Results for crystals of space group R3m: band gap, density and mean nearest-neighbour distance

For 14 crystals of space group R3m, the table reports the band gap, density and mean nearest-neighbour distance as calculated with AM05 in SIESTA 5.4.2.

```
crystal      band gap (eV)  density (g/cm³)  mean nearest-neighbour distance (Å)
FePO3                  0.9              3.6                                 1.73
Be2SeSO2               0.0              3.8                                 1.91
Mg2SeSO2               0.0              3.4                                 1.97
Si5Ge2C3               0.0              3.5                                 2.06
SrTiO3                 1.9              5.1                                 2.07
SiGe5C2                0.0              5.1                                 2.14
AlGa4As2P3             1.2              4.2                                 2.39
MnZnSeS                0.0              5.5                                 2.56
In5AsP4                0.3              4.8                                 2.57
Mg3Hg4Se5S2            0.0              5.8                                 2.59
In2SbAs                0.0              5.5                                 2.71
AuSbAsBr               0.0              7.9                                 2.79
ZnPb3Te3Se             0.6              6.2                                 2.85
SnPbBiAs               0.0              7.4                                 2.87
```

A higher density generally goes along with a larger mean nearest-neighbour distance in this table, although the trend is not strict. Against the trend, the mean nearest-neighbour distance of FePO3 is smaller than that of Mg2SeSO2, 1.73 Å against 1.97 Å, although its density is higher, 3.6 g/cm³ against 3.4 g/cm³. SnPbBiAs shows the largest mean nearest-neighbour distance in the table, at 2.87 Å, while FePO3 shows the smallest mean nearest-neighbour distance, at 1.73 Å.